How crystals of two elements compare in Fermi velocity and entropy at 298 K

Using VASP 6.6.1 and PBEsol, we calculated the Fermi velocity and entropy at 298 K for 12 crystals of two elements, and the table shows the results.

```
crystal	mean Fermi velocity (×10⁵ m/s)	entropy at 298 K (J/(K·mol of atoms))
AlRu (NiAs type)	4.403	29.04
HfAl (Cmcm)	4.726	31.79
AuPt3 (Cu3Au type)	4.068	41.57
SrMg (CsCl type)	4.682	43.73
LiPt3 (Cu3Au type)	5.144	32.99
NbZn3 (Cu3Au type)	5.580	32.52
NbPd2 (Immm)	5.613	33.91
PtGe2 (fluorite)	7.457	38.21
PdGe2 (fluorite)	8.764	39.40
TaMo2 (Fmmm)	7.811	30.45
VPt2 (Immm)	4.663	34.41
CrB (Cmcm)	3.378	13.18
```

There is no clear trend linking entropy at 298 K and Fermi velocity among these crystals. No crystal in the table exceeds the entropy at 298 K of SrMg, at 43.73 J/(K·mol of atoms), and none falls below that of CrB, at 13.18 J/(K·mol of atoms).